# Films that contain nitrogen, band gap and ionisation energy

Calculated with PBEsol in CP2K 2026.2, the band gap and ionisation energy of 13 films that contain nitrogen are listed here. The structures used here had been relaxed with r2SCAN.

```
crystal         crystal structure    film  band gap (eV)  ionisation energy (eV)
Sr3CrN3(0001)              P6_3/m  10.4 Å           0.29                   2.360
YCN(010)                     C2/m   7.4 Å           0.32                   2.959
Ca2AuN(110)                  Cmcm   3.4 Å           0.57                   2.642
Sc4InN5(010)                 Immm   6.8 Å           0.65                   3.932
Au4IN(100)                  I-4m2   7.2 Å           0.66                   4.489
Al2PN(11-20)                  R3m   8.7 Å           0.68                   5.107
In3P2N(11-20)                P3m1   7.9 Å           0.71                   5.304
Ge2SiN4(010)               P2_1/m   7.6 Å           0.95                   5.872
Li5NCl2(11-20)               R-3m   3.6 Å           1.31                   3.294
ScGaN2(11-20)                P3m1   6.7 Å           1.96                   4.440
Ga2AsN(100)                Pmn2_1   3.6 Å           2.03                   5.409
Li2CN2(100)                I4/mmm   5.5 Å           3.47                   4.922
KSeCN(010)                   Pbcm  13.4 Å           3.60                   5.483
```

The highest ionisation energy is that of Ge2SiN4(010), at 5.872 eV, and the lowest is that of Sr3CrN3(0001), at 2.360 eV. Crystals with a larger band gap mostly have a higher ionisation energy as well. Li2CN2(100) and Ge2SiN4(010) go against this tendency. The band gap of Li2CN2(100) is 3.47 eV and that of Ge2SiN4(010) is 0.95 eV, but the ionisation energy of Li2CN2(100), 4.922 eV, is lower than that of Ge2SiN4(010), 5.872 eV.